# The density of states near the Fermi level and maximum atomic spin moment of films that contain platinum

The table lists the density of states near the Fermi level and maximum atomic spin moment of 10 films that contain platinum. All values were calculated with PBEsol in GPAW.

```
crystal	crystal structure	film	DOS within 0.2 eV of the Fermi level (states/eV per atom)	max. spin moment of an atom (μB)
MnFe2Pt3(110)	–	11 Å, Mn at the surface	0.8	3.76
MnFePt2(110)	–	8 Å, Mn at the surface	0.9	3.80
FePt2Mo(110)	P4/mmm	7.7 Å	0.9	2.97
Fe2PdPt(110)	Pmmm	4.3 Å	0.9	2.93
Fe2NiPt(110)	Pmmm	6.4 Å	0.9	2.84
FePt(101)	P4/mmm	6.5 Å	0.9	2.94
FeCoPt2(110)	–	8 Å, Co at the surface	1.1	2.90
CoPt(11-20)	WC type	9.4 Å	1.3	2.00
V2PtIr(110)	–	8 Å, Pt at the surface	1.3	0.50
Co2PtIr(100)	I-4m2	5.5 Å	1.8	1.81
```

MnFePt2(110) has the largest maximum atomic spin moment in the table, at 3.80 μB. V2PtIr(110) has the smallest, at 0.50 μB. In most pairs of crystals, the one with the larger maximum atomic spin moment has the lower density of states near the Fermi level. Check MnFePt2(110) and MnFe2Pt3(110) for yourself. MnFePt2(110) has the larger maximum atomic spin moment (3.80 μB, against 3.76 μB for MnFe2Pt3(110)), yet its density of states near the Fermi level (0.9 states/eV per atom) is higher than that of MnFe2Pt3(110) (0.8 states/eV per atom). The mean maximum atomic spin moment is 3.16 μB for the 7 crystals that contain iron. It is 1.44 μB for the remaining ones.